Calculated minimum direct gaps of crystals of four elements

Listed in the table are the minimum direct gaps of 7 crystals of four elements, computed with r2SCAN0 using the unnamed code. The structures themselves come from an earlier relaxation with PBE, not from the method used for the properties. The column with the mean atomic mass follows from the formula alone, not from the calculations.

```json
[
  {"crystal": "Ba4CaZr5O15 (Cmmm)", "mean atomic mass (u)": 51, "minimum direct gap (eV)": 5.970},
  {"crystal": "Zn3CdHgSe5 (Imm2)", "mean atomic mass (u)": 90, "minimum direct gap (eV)": 2.227},
  {"crystal": "SiGeN2O (P2_1)", "mean atomic mass (u)": 29, "minimum direct gap (eV)": 6.289},
  {"crystal": "ZnHgTeSe (R3m)", "mean atomic mass (u)": 118, "minimum direct gap (eV)": 1.268},
  {"crystal": "InBSbP (R3m)", "mean atomic mass (u)": 70, "minimum direct gap (eV)": 1.929},
  {"crystal": "Al4SbAsP2 (R3m)", "mean atomic mass (u)": 46, "minimum direct gap (eV)": 2.222},
  {"crystal": "Pb4TeSeS2 (R3m)", "mean atomic mass (u)": 137, "minimum direct gap (eV)": 1.720}
]
```

If you sort the table by mean atomic mass, you will find that a higher mean atomic mass generally means a smaller minimum direct gap. Not every pair follows this pattern. Compare Ba4CaZr5O15 and Al4SbAsP2: Ba4CaZr5O15 has the higher mean atomic mass, 51 u to 46 u, and still its minimum direct gap, 5.970 eV, is larger than the 2.222 eV of Al4SbAsP2. The minimum direct gap ranges from 1.268 eV for ZnHgTeSe up to 6.289 eV for SiGeN2O. The mean minimum direct gap is 1.738 eV for the 3 crystals that contain selenium and 4.103 eV for all other crystals in the table.